Band gap and electron affinity for a set of films that contain fluorine

We report the band gap and electron affinity of 12 films that contain fluorine. The values were obtained from WC calculations in SIESTA 5.4.2.

```
crystal           crystal structure                              film  band gap (eV)  electron affinity (eV)
CaHgI2F2(11-20)                R-3m                             7.8 Å           2.19                     3.9
ZnF2(110)                    rutile                             6.7 Å           3.76                     4.9
Zn3Hg3H2F10(100)                  –            10 Å, H at the surface           0.63                     5.0
LaOF(11-20)                    R-3m                             6.0 Å           3.98                     0.4
ZnHgF4(100)                       –            10 Å, F at the surface           1.79                     5.9
Na2LiF3(10-10)                P-3m1                            11.0 Å           5.30                     1.0
CsBiHF5(11-20)                    –             8 Å, H at the surface           3.24                     4.8
CsBiBrF5(11-20)                   –            8 Å, Br at the surface           1.32                     6.1
Si3F(111)                         –  10 Å, H-capped, F at the surface           0.83                     5.8
LuF3(11-20)                   P-3m1                             5.8 Å           6.46                     1.3
SrF2(111)                  fluorite                            10.0 Å           6.86                     0.6
LiAgF2(100)                  Pmn2_1                             9.4 Å           1.01                     4.9
```

There is a tendency for the band gap to be smaller where the electron affinity is larger. The tendency does not hold for CsBiBrF5(11-20) and Zn3Hg3H2F10(100). Although CsBiBrF5(11-20) has a larger electron affinity, 6.1 eV compared with 5.0 eV, its band gap of 1.32 eV is larger than the 0.63 eV of Zn3Hg3H2F10(100). The comparison of ZnF2(110) with CaHgI2F2(11-20) also departs from the tendency. The electron affinity is 4.9 eV for ZnF2(110) and 3.9 eV for CaHgI2F2(11-20), so it is larger for ZnF2(110). The band gap of ZnF2(110), 3.76 eV, is nonetheless larger than the 2.19 eV obtained for CaHgI2F2(11-20). The electron affinity is largest for CsBiBrF5(11-20) and smallest for LaOF(11-20). Averaged over the 3 crystals that contain zinc, the electron affinity is 5.3 eV, against 3.2 eV for the rest.